**Data memo: density of states near the Fermi level and maximum atomic spin moment of point defects in crystals that contain iron**

For each of 8 point defects in crystals that contain iron, the density of states near the Fermi level and maximum atomic spin moment were calculated with optB88-vdW using SIESTA and are given in the table below. Before these calculations, all structures had been relaxed with PBEsol.

```
crystal,crystal structure,defect,DOS within 0.4 eV of the Fermi level (states/eV per atom),max. spin moment of an atom (μB)
Fe3C,Pnma,25% B,0.96,1.97
Fe3N,P6_322,"C interstitial, cell of 25 atoms",0.92,2.01
MnFe2NiB2,Fmm2,"Cu-doped, cell of 36 atoms",0.75,2.08
Fe2P,P-62m,"P vacancy (site 2 of 2), cell of 26 atoms",0.92,2.23
Fe5Ni3,C222,"10% Zn, +2% biaxial strain in the (001) plane",0.95,2.54
Fe2Co3Ni3,P-4m2,8.33% Li,0.90,2.62
Fe3Co2Ni,P4/mmm,"Co-on-Ni antisite, cell of 24 atoms",1.01,2.74
FeNi3,Cu3Au type,"Hf-doped, cell of 32 atoms",0.90,2.77
```

The maximum atomic spin moment is largest for Hf-doped FeNi3, at 2.77 μB, and smallest for Fe3C with 25% B, at 1.97 μB. For these crystals, the maximum atomic spin moment is not a useful indicator of the density of states near the Fermi level. Mean maximum atomic spin moment: 2.55 μB for the 5 crystals that contain nickel, 2.07 μB for the rest.